# Net spin moment per atom, volume per atom and density across crystals of three elements

The table lists the net spin moment per atom, volume per atom and density of 11 crystals of three elements, calculated with HISS in the unnamed plane-wave code. Mean atomic mass is included as a quantity fixed by the formula, independent of the calculations.

| crystal | structure | net moment per atom (μB) | mean atomic mass (u) | volume per atom (Å³) | density (g/cm³) |
|---|---|---|---|---|---|
| Fe2NiPt5 | I4/mmm | 1.276 | 143.2 | 14.41 | 16.5 |
| IrWO4 | I4_1md | 0.167 | 73.3 | 10.89 | 11.2 |
| VPbO2 | R-3m | 0.494 | 72.5 | 14.29 | 8.4 |
| FeCo2Ge | Heusler | 1.500 | 61.6 | 11.57 | 8.8 |
| V6AlSn | Pm-3 | 0.357 | 56.4 | 13.90 | 6.7 |
| MnAlCu2 | Heusler | 1.091 | 52.3 | 13.71 | 6.3 |
| NiWO4 | P2/c | 0.333 | 51.1 | 10.58 | 8.0 |
| SrCo2O3 | Cmmm | 0.333 | 42.2 | 12.94 | 5.4 |
| VSnO4 | Pmn2_1 | 0.167 | 38.9 | 11.87 | 5.4 |
| Al2NiS4 | C2/m | 0.000 | 34.4 | 16.61 | 3.4 |
| ZrVO4 | Pc | 0.167 | 34.4 | 10.52 | 5.4 |

The largest volume per atom in the table belongs to Al2NiS4 (16.61 Å³). The smallest belongs to ZrVO4 (10.52 Å³). Comparing volume per atom with mean atomic mass across the table reveals no clear trend. Separating the table into the 3 crystals that contain aluminium and the rest gives mean values of volume per atom of 14.74 Å³ and 12.13 Å³, respectively. With volume per atom values of 14.41 Å³ and 14.29 Å³, Fe2NiPt5 and VPbO2 are close in this respect. Their mean atomic mass, however, is 143.2 u and 72.5 u respectively.